Computed values of the change in volume per atom and distance to the site's neighbours are given for 6 point defects in crystals that contain germanium. We used optB88-vdW within CP2K.

```json
[
  {"crystal": "Si3Ge5", "crystal structure": "P3m1", "defect": "5% Al", "change in volume (%)": 0.12, "mean distance to neighbours (Å)": 2.451},
  {"crystal": "Si5Ge", "crystal structure": "C2/m", "defect": "Sn-doped, cell of 24 atoms", "change in volume (%)": 2.11, "mean distance to neighbours (Å)": 2.548},
  {"crystal": "Ge", "crystal structure": "I4_1/amd", "defect": "3.12% As, +0.5% biaxial strain in the (001) plane", "change in volume (%)": 0.76, "mean distance to neighbours (Å)": 2.550},
  {"crystal": "SiGeSn2", "crystal structure": "Pmm2", "defect": "6.25% As, +0.5% biaxial strain in the (001) plane", "change in volume (%)": -0.36, "mean distance to neighbours (Å)": 2.655},
  {"crystal": "BaAg2Ge2", "crystal structure": "I4/mmm", "defect": "10% Ga", "change in volume (%)": -0.01, "mean distance to neighbours (Å)": 2.694},
  {"crystal": "BaPtGe", "crystal structure": "P2_13", "defect": "12.5% K", "change in volume (%)": -0.28, "mean distance to neighbours (Å)": 3.848}
]
```

Among these crystals, the distance to the site's neighbours is largest for BaPtGe with 12.5% K (3.848 Å). It is smallest for Si3Ge5 with 5% Al (2.451 Å). Crystals with a larger distance to the site's neighbours tend to have a smaller change in volume per atom. The trend is not strict. Sn-doped Si5Ge and Si3Ge5 with 5% Al form an exception. Sn-doped Si5Ge leads in distance to the site's neighbours, with 2.548 Å against 2.451 Å. Its change in volume per atom is larger nonetheless, with 2.11 % against 0.12 %.